This page collects calculated bulk modulus and mean nearest-neighbour distance for 11 crystals of space group R3m. The calculations used SevenNet-l3i5 as implemented in SevenNet 0.13.0.

```
crystal     bulk modulus (GPa)  mean nearest-neighbour distance (Å)
In2Pd3PCl                 64.0                               2.4668
ZrNbPb2O6                123.7                               2.1434
BaSrIN                    36.1                               2.9310
Zr7NbC4                  120.0                               2.2532
Sb5As3                    33.2                               2.7830
GaCdBiTe                  35.0                               2.7816
AlGaSbP                   53.5                               2.4655
HfMoCN                   331.2                               2.2040
Al5Sb4As                  50.6                               2.6372
Cd5Te2Se2S                39.5                               2.6902
Si3GeSn2C4               142.0                               2.0130
```

Crystals with a larger mean nearest-neighbour distance mostly have a lower bulk modulus. In2Pd3PCl and AlGaSbP break the pattern. In2Pd3PCl has the larger mean nearest-neighbour distance, 2.4668 Å to 2.4655 Å, but its bulk modulus is higher, 64.0 GPa to 53.5 GPa. At the two ends of the mean nearest-neighbour distance range are BaSrIN, with 2.9310 Å, and Si3GeSn2C4, with 2.0130 Å.